**Exercise: density, minimum direct gap and volume per atom for a set of crystals that contain oxygen**

The values in the table were not taken from experiment but calculated with r2SCAN in VASP: they gave the density, minimum direct gap and volume per atom of 13 crystals that contain oxygen. We obtained the mean atomic mass from the formula of each crystal, not from the calculations.

```
crystal        structure  density (g/cm³)  minimum direct gap (eV)  mean atomic mass (u)  volume per atom (Å³)
LiO                P-6m2             2.35                      2.8                  11.5                  8.12
B6O                 R-3m             2.62                      2.1                  11.6                  7.32
MgSiO3               R-3             3.81                      7.2                  20.1                  8.74
Na2O        antifluorite             2.49                      2.7                  20.7                 13.79
CaLi2GeO4          I-42m             3.67                      5.2                  23.8                 10.79
Sc2O3               Ia-3             3.82                      4.4                  27.6                 12.00
Al4CdO7             C2/c             3.77                      3.8                  27.7                 12.20
BaMgS2O7            Ama2             4.04                      0.9                  30.7                 12.62
SrMgHfTiO6         F-43m             5.77                      2.3                  43.4                 12.49
SrHfO3          P6_3/mmc             7.25                      4.3                  62.8                 14.39
LaLu2YO6              Pm             8.04                      4.1                  67.4                 13.92
HfO2            I4_1/amd             8.44                      5.3                  70.2                 13.81
HfPbO4             P-4m2            10.35                      1.2                  74.9                 12.02
```

When the crystals were compared by volume per atom and by mean atomic mass, a larger volume per atom was mostly matched by a higher mean atomic mass. For Na2O compared with HfPbO4, the tendency was reversed. The volume per atom was 13.79 Å³ against 12.02 Å³, while the mean atomic mass was 20.7 u against 74.9 u, so Na2O had the larger volume per atom and still the lower mean atomic mass. In this set, the volume per atom ranged from 7.32 Å³ for B6O to 14.39 Å³ for SrHfO3. For the 4 entries that contain hafnium, the mean volume per atom came to 13.18 Å³, whereas the other entries gave 11.06 Å³.